# Bulk modulus, Young's modulus, minimum optical phonon frequency and transverse speed of sound of crystals of space group P2/m

These 6 crystals of space group P2/m are listed with their bulk modulus, Young's modulus, minimum optical phonon frequency and transverse speed of sound, which we calculated with EAM in LAMMPS.

\begin{tabular}{lrrrr}
\hline
crystal & bulk modulus (GPa) & Young's modulus (GPa) & min. optical phonon at Γ (cm⁻¹) & transverse speed of sound (km/s) \\
\hline
Co3Ni4Ag & 147 & 145 & 97 & 2.4 \\
Fe2CoPd & 157 & 127 & 77 & 2.2 \\
FeCo2Ni & 164 & 157 & 113 & 2.6 \\
FeCo2Pd & 166 & 145 & 85 & 2.4 \\
Co3Ni4Cu & 174 & 197 & 133 & 2.9 \\
FeCo2Pt & 183 & 134 & 83 & 1.9 \\
\hline
\end{tabular}

There is no clear pattern between bulk modulus and Young's modulus across these crystals. FeCo2Pt has the highest bulk modulus in the table, 183 GPa, while Co3Ni4Ag has the lowest, 147 GPa. FeCo2Ni 164 GPa, FeCo2Pd 166 GPa, FeCo2Pt 183 GPa: going down the group, the bulk modulus rises at every step.